The ionisation energy, minimum direct gap and electron affinity given here for 8 films with (100) faces are calculated values, obtained with HSE06@PBE in GPAW. Relaxation of the crystal structures had been carried out with r2SCAN before these calculations.

| crystal | crystal structure | film | ionisation energy (eV) | minimum direct gap (eV) | electron affinity (eV) |
|---|---|---|---|---|---|
| Ga2O3(100) | C2/m | 11.9 Å | 8.33 | 3.9 | 4.4 |
| GeSnO4(100) | I-4m2 | 5.8 Å | 7.72 | 3.2 | 4.8 |
| ZrBN2Cl(100) | I-4m2 | 7.8 Å | 7.21 | 4.0 | 3.3 |
| AlGa4P5(100) | Imm2 | 7.8 Å | 5.90 | 2.0 | 3.9 |
| AlIn2Sb3(100) | I-4m2 | 4.6 Å | 5.16 | 1.6 | 3.5 |
| Si3Sn(100) | C2/m | 6.6 Å, H-capped | 5.07 | 1.8 | 3.3 |
| ZrSe2(100) | Pca2_1 | 6.7 Å | 4.70 | 1.9 | 2.9 |
| RbO(100) | Immm | 6.2 Å | 3.36 | 2.3 | 1.1 |

Crystals with a higher ionisation energy tend to have a larger electron affinity as well. One departure is seen for ZrBN2Cl(100), whose ionisation energy of 7.21 eV is higher than the 5.16 eV of AlIn2Sb3(100), while its electron affinity of 3.3 eV is smaller than the 3.5 eV of AlIn2Sb3(100).